# Mean nearest-neighbour distance, formation energy and density across a set of crystals that contain carbon

The table lists mean nearest-neighbour distance, formation energy and density for 9 crystals that contain carbon, all calculated with PBE in CP2K 2026.2.

\begin{tabular}{lrrr}
\hline
crystal & mean nearest-neighbour distance (Å) & formation energy (eV/atom) & density (g/cm³) \\
\hline
Sr6TeCN2 (P4/mmm) & 2.7562 & -0.3205 & 4.298 \\
Lu3C2I (P-3m1) & 2.5454 & -0.7277 & 9.604 \\
Si2Ge2PbC (Cm) & 2.2265 & 0.3495 & 5.790 \\
Rb2PdC2 (P-3m1) & 2.1950 & -0.0023 & 3.635 \\
Ga2CO (R-3m) & 2.1631 & -0.1136 & 6.515 \\
WMoC (Pna2\_1) & 2.0995 & -0.1336 & 12.922 \\
Ge3Sn2C3 (P3m1) & 2.0271 & 0.7382 & 5.747 \\
Si3GeSnC3 (Pm) & 1.9942 & 0.2866 & 4.426 \\
NbBC2 (P3m1) & 1.8484 & 0.5562 & 5.136 \\
\hline
\end{tabular}

- Sr6TeCN2 shows the largest mean nearest-neighbour distance here (2.7562 Å), NbBC2 the smallest (1.8484 Å).
- As a rule, a higher formation energy goes with a smaller mean nearest-neighbour distance in this table.
- Against the trend, the mean nearest-neighbour distance of Si2Ge2PbC (2.2265 Å) is larger than that of WMoC (2.0995 Å), even though the formation energy of Si2Ge2PbC is higher, 0.3495 eV/atom against -0.1336 eV/atom.